This report covers 10 crystals of three elements. For each of them I calculated the Poisson's ratio and elastic constant C11 with MACE-MPA-0 in MACE 0.3.16, and the table gives the values.

| crystal | structure | Poisson's ratio | C11 (GPa) |
|---|---|---|---|
| Mg4TeS3 | P3m1 | 0.35 | 67.4 |
| NaLuO2 | I4_1/amd | 0.23 | 222.7 |
| ThAl8Fe4 | I4/mmm | 0.24 | 251.6 |
| Ni6Sn2B | P-62m | 0.38 | 192.5 |
| MgAl2Ga | I-4m2 | 0.35 | 82.1 |
| NaNbO3 | R-3 | 0.28 | 169.3 |
| LiAlO2 | R-3m | 0.23 | 417.2 |
| FeCoNi | I4mm | 0.32 | 299.1 |
| Hf2ZnPt | P4mm | 0.34 | 189.0 |
| Na2InSn | P6_3/mmc | 0.41 | 32.0 |

As far as I can see, the Poisson's ratio tends to run against the elastic constant C11: where the elastic constant C11 is higher, the Poisson's ratio is usually lower. The trend fails for Ni6Sn2B and NaNbO3. Ni6Sn2B leads in elastic constant C11, 192.5 GPa to 169.3 GPa, and yet its Poisson's ratio of 0.38 is higher than the 0.28 of NaNbO3. Another exception comes from FeCoNi and NaLuO2. Although FeCoNi has the higher elastic constant C11 of the two (299.1 GPa versus 222.7 GPa), its Poisson's ratio (0.32) is higher than that of NaLuO2 (0.23).